## Density and lattice parameter c of crystals with the rutile structure

The table lists density and lattice parameter c for 14 crystals with the rutile structure, calculated with MACE-MPA-0+D3(BJ) in MACE.

| crystal | density (g/cm³) | c (Å) |
|---|---|---|
| PbBr2 | 5.319 | 4.58 |
| BaH2 | 3.248 | 4.40 |
| TeI2 | 4.458 | 3.98 |
| TeBr2 | 3.884 | 3.86 |
| SeI2 | 4.534 | 3.82 |
| SI2 | 4.291 | 3.69 |
| ZrO2 | 5.190 | 3.29 |
| SnO2 | 6.766 | 3.22 |
| HfO2 | 9.266 | 3.22 |
| ZnF2 | 4.749 | 3.17 |
| MgH2 | 1.501 | 3.00 |
| TiO2 | 4.220 | 2.96 |
| GeO2 | 6.056 | 2.90 |
| SiO2 | 4.165 | 2.69 |

No clear link between density and lattice parameter c appears in these data. In the series SiO2 4.165 g/cm³, GeO2 6.056 g/cm³, SnO2 6.766 g/cm³, one element moves down its group and the density rises at each step. The 6 crystals that contain oxygen have a mean density of 5.944 g/cm³, the others one of 3.998 g/cm³.